VASP calculations with PBEsol+SOC give the maximum atomic orbital moment and maximum atomic spin moment listed here for 12 crystals that contain cobalt. Atomic positions and cells were first relaxed with r2SCAN. Unlike the other columns, mean atomic mass needs no calculation beyond the formula.

| crystal | structure | max. orbital moment of an atom (μB) | max. spin moment of an atom (μB) | mean atomic mass (u) |
|---|---|---|---|---|
| CoPt3 | Cu3Au type | 0.066 | 1.9 | 161 |
| CoPt | P4/mmm | 0.098 | 1.8 | 127 |
| CoNiPt2 | P4/mmm | 0.118 | 1.9 | 127 |
| Ga4CoIr3 | Im-3m | 0.019 | 0.6 | 114 |
| Ga4Co3Ir | Im-3m | 0.011 | 0.2 | 81 |
| SrCaCo8Sn4 | I422 | 0.082 | 1.3 | 77 |
| Fe2CoSn | F-43m | 0.061 | 2.7 | 72 |
| CoNiSe2 | R-3m | 0.153 | 0.5 | 69 |
| In2Co6CN | Fm-3m | 0.041 | 0.8 | 61 |
| AlGaFe2Co4 | P4/mmm | 0.052 | 2.7 | 56 |
| VCo | CsCl type | 0.040 | 1.2 | 55 |
| MnAlCo2 | Heusler | 0.015 | 2.6 | 50 |

Sorting by the maximum atomic orbital moment leaves the maximum atomic spin moment without a clear pattern.

Some of these crystals exist only on paper. Calculations like these do not tell whether all of them can be made.